Calculated minimum direct gap and electron affinity are given for 15 films with (11-20) faces. The calculations used PBE+D3(BJ) and were run in VASP 6.6.1. Geometry relaxation had been carried out with PBEsol and was not repeated here.

| crystal | crystal structure | film | minimum direct gap (eV) | electron affinity (eV) |
|---|---|---|---|---|
| Ga3SbAs2(11-20) | P3m1 | 6.2 Å | 0.4 | 4.685 |
| Al2SbP(11-20) | P3m1 | 8.2 Å | 1.3 | 3.836 |
| CuCl(11-20) | wurtzite | 7.4 Å | 1.4 | 3.896 |
| Zn2SeS(11-20) | R3m | 3.9 Å | 2.7 | 3.223 |
| Ga2InSb2As(11-20) | P3m1 | 4.3 Å | 1.4 | 3.747 |
| Li2SnN2(11-20) | P-3m1 | 9.8 Å | 0.9 | 3.513 |
| CdZnS2(11-20) | P3m1 | 3.9 Å | 2.7 | 3.492 |
| CaGe2(11-20) | P6_3mc | 8.0 Å | 0.6 | 3.756 |
| NaBiS2(11-20) | R-3m | 8.0 Å | 2.0 | 2.896 |
| LaAgO2(11-20) | R-3m | 7.6 Å | 2.8 | 1.677 |
| AlInAsP(11-20) | P3m1 | 4.1 Å | 2.1 | 3.627 |
| AlGaInAs3(11-20) | P3m1 | 6.2 Å | 0.6 | 4.736 |
| MgZn2CdS4(11-20) | P3m1 | 9.8 Å | 2.5 | 3.667 |
| GaP(11-20) | wurtzite | 3.8 Å | 2.0 | 3.806 |
| InCuO2(11-20) | R-3m | 9.9 Å | 0.3 | 4.220 |

The electron affinity and the minimum direct gap broadly move in opposite directions: a larger electron affinity usually comes with a smaller minimum direct gap. GaP(11-20) and Li2SnN2(11-20) do not follow this tendency. GaP(11-20) has the larger electron affinity (3.806 eV against 3.513 eV), but its minimum direct gap (2.0 eV) is larger than that of Li2SnN2(11-20) (0.9 eV). With almost equal electron affinities, 3.513 eV for Li2SnN2(11-20) and 3.492 eV for CdZnS2(11-20), the two crystals differ clearly in minimum direct gap, at 0.9 eV and 2.7 eV. The mean electron affinity is 4.244 eV over the 4 crystals that contain gallium and 3.437 eV over all other entries.